I ran PBE calculations in VASP 6.6.1 for 7 point defects in crystals that contain potassium, and the table gives the resulting maximum gap near the Fermi level and change in volume per atom.

| crystal | crystal structure | defect | max. gap near the Fermi level (eV) | change in volume (%) |
|---|---|---|---|---|
| KNbSO2 | P4mm | Ba-doped, cell of 30 atoms | 1.82 | −0.1 |
| K2LiAgS2 | P-4m2 | Rb-doped, cell of 24 atoms | 1.40 | 1.2 |
| KNaSe | Pnma | 12.5% Cd | 1.35 | 1.2 |
| Rb2K2Br2O | Imm2 | 10% Ba | 0.72 | 2.4 |
| KYC4 | C2/m | Hf-doped, cell of 36 atoms | 1.95 | −3.5 |
| KLiNb2O6 | R3 | Ta-doped, cell of 30 atoms | 4.02 | 0.1 |
| K5Sr2Sb3 | I4/mmm | Ba-doped, cell of 30 atoms | 0.46 | 1.3 |

There was a general tendency for a larger maximum gap near the Fermi level to go with a smaller change in volume per atom. This did not hold for Rb2K2Br2O with 10% Ba compared with Ba-doped K5Sr2Sb3. With a larger maximum gap near the Fermi level of 0.72 eV against 0.46 eV, Rb2K2Br2O with 10% Ba still had a larger change in volume per atom, 2.4 % against 1.3 %. Of all the crystals in the table, Rb2K2Br2O with 10% Ba came out with the largest change in volume per atom, 2.4 %, while Hf-doped KYC4 came out with the smallest change in volume per atom, −3.5 %.